For 7 crystals of space group I-42d, the table gives the minimum optical phonon frequency, elastic constant C44 and Poisson's ratio. These are calculated values, obtained with PBEsol in GPAW 26.7.0.

| crystal | min. optical phonon at Γ (cm⁻¹) | C44 (GPa) | Poisson's ratio |
|---|---|---|---|
| Si2GeC | 143.7 | 120 | 0.213 |
| CdSiAs2 | 45.3 | 44 | 0.293 |
| Al2GeSe | 77.9 | 39 | 0.284 |
| ZnGeSb2 | 47.9 | 36 | 0.275 |
| CdPbAs2 | 35.1 | 27 | 0.328 |
| GaAgSe2 | 24.2 | 23 | 0.366 |
| AgInTe2 | 32.1 | 21 | 0.353 |

As a rule, the Poisson's ratio is lower where the minimum optical phonon frequency is higher, with some exceptions. One exception is Al2GeSe, with a minimum optical phonon frequency of 77.9 cm⁻¹ and a Poisson's ratio of 0.284, compared with ZnGeSb2, with a minimum optical phonon frequency of 47.9 cm⁻¹ and a Poisson's ratio of 0.275. Its minimum optical phonon frequency is higher, but its Poisson's ratio is higher.

Averaged over the 3 crystals that contain germanium, the minimum optical phonon frequency is 89.8 cm⁻¹. For the rest of the table it is 34.2 cm⁻¹. In this table, Si2GeC has the highest minimum optical phonon frequency, at 143.7 cm⁻¹, and GaAgSe2 the lowest, at 24.2 cm⁻¹.